Gap between filled and empty levels and maximum atomic spin moment of point defects in crystals that contain tantalum

This brief covers 13 point defects in crystals that contain tantalum. For each, it gives gap between filled and empty levels and maximum atomic spin moment. The values come from r2SCAN calculations run in the unnamed code. Before these calculations, each structure was relaxed with PBEsol.

```
crystal	crystal structure	defect	gap between filled and empty levels (eV)	max. spin moment of an atom (μB)
TaSbO5	Pm	N-doped, cell of 28 atoms	2.05	0.726
Ta2O5	Cmmm	5% N, +0.8% biaxial strain in the (001) plane	1.70	0.577
Ta3NbO10	Amm2	N-doped, cell of 28 atoms	1.32	0.581
MgTiTa2O8	P2	Ru-doped, cell of 24 atoms	1.15	1.497
KNaTa2O6	P4/mmm	N-doped, cell of 40 atoms	1.01	0.594
K2TaSbO6	Fm-3m	middle pair of N dopants, cell of 40 atoms	0.81	1.277
MgTa2O6	Pmn2_1	Ta vacancy, cell of 35 atoms	0.73	0.907
Ta3VO10	Pm	5% N	0.64	0.614
TaVAl2O8	Cm	O vacancy (site 5 of 8), cell of 35 atoms	0.51	0.688
Li5TaO5	C2/m	Ta interstitial, cell of 34 atoms	0.19	0.197
TaAlO4	P2/c	Ta vacancy, cell of 23 atoms	0.00	0.767
LiTa2AgO6	R3	Sn-doped, cell of 40 atoms	0.00	0.157
SrTaNO2	C2/m	Ta vacancy (site 2 of 3), cell of 39 atoms	0.00	0.889
```

Knowing the gap between filled and empty levels of a crystal here says little about its maximum atomic spin moment.